## Crystals of space group P2/m that contain molybdenum: calculated lattice parameter b, lattice parameter c and Fermi velocity

The following table summarises the lattice parameter b, lattice parameter c and Fermi velocity of 17 crystals of space group P2/m that contain molybdenum, each calculated with PBE as implemented in VASP 6.6.1.

```
crystal  b (Å)  c (Å)  mean Fermi velocity (×10⁵ m/s)
TaW2Mo   4.530  5.290                            7.50
TaWMo2   4.505  5.315                            7.36
NbWMo2   4.507  5.323                            7.33
TaNbMo2  4.498  5.362                            5.87
TaRe2Mo  4.466  5.232                            5.31
ZrW2Mo   4.593  5.347                            4.91
ScTaMo2  4.479  5.563                            4.14
TiTaMo2  4.411  5.338                            3.86
ZrVMo2   4.365  5.349                            3.81
HfVMo2   4.353  5.311                            3.77
TiNbMo2  4.443  5.311                            3.76
ScVMo2   4.341  5.425                            3.62
Ti2RuMo  4.189  5.207                            3.56
LuVMo2   4.206  5.775                            3.38
Ti2MnMo  4.139  5.134                            3.30
Ti2FeMo  4.126  5.135                            3.09
Ti2CoMo  4.135  5.145                            2.90
```

Looking down the table, one sees that the Fermi velocity mostly follows the lattice parameter b: crystals with a larger lattice parameter b usually have a higher Fermi velocity. The trend does not hold for ZrW2Mo and TaWMo2. Although ZrW2Mo has the larger lattice parameter b of the two (4.593 Å against 4.505 Å), its Fermi velocity is lower than that of TaWMo2 (4.91 ×10⁵ m/s against 7.36 ×10⁵ m/s).